The substitution energy and density of states near the Fermi level of gallium-doped crystals

Below are calculated substitution energy and density of states near the Fermi level for 17 gallium-doped crystals. The calculations used PBE and ran in Quantum ESPRESSO.

```
crystal     crystal structure                                                               defect  substitution energy (eV)  DOS within 0.4 eV of the Fermi level (states/eV per atom)
CoNiSi4                P4/mmm                                           Ga-doped, cell of 24 atoms                     3.724                                                      0.300
TaC                    P6_3mc                                           Ga-doped, cell of 32 atoms                     2.079                                                      0.421
LiInMo3O8                P3m1                                           Ga-doped, cell of 26 atoms                     1.797                                                      0.094
MoSi3C4                    Cm                                           Ga-doped, cell of 32 atoms                     1.295                                                      0.233
La2FeCoSi2              P-4m2                                           Ga-doped, cell of 24 atoms                     0.968                                                      0.698
NbAl3Pt2               Pmc2_1                                           Ga-doped, cell of 24 atoms                     0.813                                                      0.464
Al4CuPt                  I422                                           Ga-doped, cell of 24 atoms                     0.261                                                      0.371
Al2Cu                  I4/mcm                                           Ga-doped, cell of 24 atoms                     0.184                                                      0.349
Al2Cu2Ag                  R3m                                           Ga-doped, cell of 35 atoms                     0.176                                                      0.320
TiTaAl6                P4/mmm                                           Ga-doped, cell of 32 atoms                     0.112                                                      0.305
TiTaNbAl9                Fmm2                                           Ga-doped, cell of 36 atoms                     0.027                                                      0.272
Ti4Si3Ge                 Fmmm                                           Ga-doped, cell of 32 atoms                    −0.030                                                      0.631
InNi3Bi                 P-6m2                                           Ga-doped, cell of 30 atoms                    −0.048                                                      0.697
TaAlSiC                   R3m                                           Ga-doped, cell of 28 atoms                    −0.061                                                      0.280
Zr2AlN               P6_3/mmc                                           Ga-doped, cell of 32 atoms                    −0.197                                                      0.377
BaMg2Al2                   Cm                                           Ga-doped, cell of 30 atoms                    −0.419                                                      0.554
SiC                      Pmm2  Ga-doped, +2.4% biaxial strain in the (010) plane, cell of 32 atoms                    −2.462                                                      0.101
```

- Ga-doped La2FeCoSi2 has the highest density of states near the Fermi level in the table, at 0.698 states/eV per atom. Ga-doped LiInMo3O8 has the lowest, at 0.094 states/eV per atom.
- The substitution energy and the density of states near the Fermi level vary here without a clear connection.
- Group the crystals by whether they contain carbon. The 4 that do have a mean density of states near the Fermi level of 0.259 states/eV per atom. The others have 0.418 states/eV per atom.